This table gives minimum direct gap, electron affinity and ionisation energy for 7 sheets that contain bromine. None of these values are measured. They come from LDA calculations carried out in VASP 6.6.1. We took the structures as relaxed with PBE+D3(BJ) and did not relax them again.

| crystal | form | minimum direct gap (eV) | electron affinity (eV) | ionisation energy (eV) |
|---|---|---|---|---|
| ZnGeBr6 | 2 layers | 1.30 | 5.814 | 7.09 |
| NbSe2Br2 | single layer | 1.02 | 4.439 | 5.44 |
| TiBrN | single layer | 0.51 | 5.951 | 6.46 |
| CaCdBr4 | 2 layers | 3.05 | 4.519 | 7.53 |
| AuBr | 3 layers | 1.47 | 4.049 | 5.51 |
| InBrO | 2 layers | 2.09 | 5.292 | 7.33 |
| MgGeBr6 | single layer | 1.48 | 5.817 | 7.27 |

CaCdBr4 has the largest minimum direct gap in the table (3.05 eV), and TiBrN the smallest (0.51 eV). Crystals with a higher ionisation energy mostly have a larger minimum direct gap as well, though this is a tendency and not a strict rule. The trend does not hold for ZnGeBr6 and AuBr. The ionisation energy is 7.09 eV for ZnGeBr6 and 5.51 eV for AuBr, while the minimum direct gap is 1.30 eV and 1.47 eV respectively, so the minimum direct gap of ZnGeBr6 is smaller.